## Crystals that contain vanadium, with calculated formation energy, band gap and net spin moment per atom

The following 6 crystals that contain vanadium were calculated with HSE06 in VASP 6.6.1, and the table reports their formation energy, band gap and net spin moment per atom. Of the quantities listed, the mean atomic mass is the one determined by the formula and not by the calculations.

```
crystal,mean atomic mass (u),formation energy (eV/atom),band gap (eV),net moment per atom (μB)
MgVO2 (C2/m),27,-2.703,2.85,0.000
MgVS2 (C2/m),35,-1.564,2.64,0.000
MgVO3 (Cmcm),25,-2.826,4.07,0.200
Mg4VO5 (I4/m),23,-2.777,2.70,0.300
BaNaVF6 (P312),36,-3.546,3.72,0.222
MgVSe2 (C2/m),58,-1.386,2.50,0.000
```

Taken as a whole, the entries with a higher formation energy show a smaller net spin moment per atom in most cases. One departure concerns Mg4VO5 and MgVO3. The formation energy is -2.777 eV/atom for Mg4VO5 and -2.826 eV/atom for MgVO3, while the net spin moment per atom is 0.300 μB and 0.200 μB respectively, so the net spin moment per atom of Mg4VO5 is larger despite the higher formation energy.